Defect formation energy and maximum shift of a host atom of point defects in crystals that contain magnesium

Calculated values of defect formation energy and maximum shift of a host atom are given below for 16 point defects in crystals that contain magnesium. All were obtained with PET-OMAD-S using UPET.

| crystal | crystal structure | defect | defect formation energy (eV) | max. shift of a host atom (Å) |
|---|---|---|---|---|
| K2Mg3Ga3 | R3m | Mg vacancy (next to 4 Ga, 4 K and 6 Mg), cell of 31 atoms | -0.067 | 0.532 |
| MgHfB4 | Pmmm | H interstitial, cell of 25 atoms | 0.814 | 0.096 |
| CaMg2 | P6_3/mmc | Mg-on-Ca antisite, cell of 36 atoms | 0.143 | 0.080 |
| Li2MgSi | P-43m | Si-on-Mg antisite (next to 8 Li, 2 Mg and 4 Si), cell of 32 atoms | 1.366 | 0.130 |
| La6MgAl | P4/mmm | Al vacancy, cell of 31 atoms | 1.504 | 0.195 |
| Mg3ZnN | Pm-3m | C interstitial, cell of 41 atoms | 1.878 | 0.131 |
| MgZnCd2O4 | Pm | Zn-on-Cd antisite (site 1 of 2), cell of 32 atoms | -0.851 | 0.216 |
| SrCa3Mg8 | P3m1 | Mg vacancy (site 4 of 4), cell of 35 atoms | 0.984 | 0.063 |
| Rb2Mg2BiSb | P4mm | Bi vacancy, cell of 23 atoms | 2.585 | 0.109 |
| MgAlGaSe4 | I-4 | Mg interstitial, cell of 36 atoms | -0.214 | 0.264 |
| Mg5Au | R32 | Au-on-Mg antisite (next to 3 Au and 9 Mg), cell of 24 atoms | 0.180 | 0.226 |
| Mg3Sn | P6_3/mmc | Mg interstitial, cell of 25 atoms | 1.791 | 0.808 |
| MgPb2Se2S | P-3m1 | S vacancy, cell of 23 atoms | 2.276 | 0.164 |
| Mg4P2Se | P4/mmm | Mg vacancy (next to 2 P and 2 Se), cell of 27 atoms | 1.925 | 0.126 |
| Mg5In | P-62m | In-on-Mg antisite (next to 2 In and 10 Mg), cell of 36 atoms | 0.133 | 0.060 |
| Mg3Cd | P6_3/mmc | Mg-on-Cd antisite, cell of 24 atoms | 0.506 | 0.024 |

Within this set of crystals, the maximum shift of a host atom shows no evident dependence on the defect formation energy. The largest maximum shift of a host atom in the table is found for the Mg interstitial in Mg3Sn (0.808 Å), the smallest for the Mg-on-Cd antisite in Mg3Cd (0.024 Å).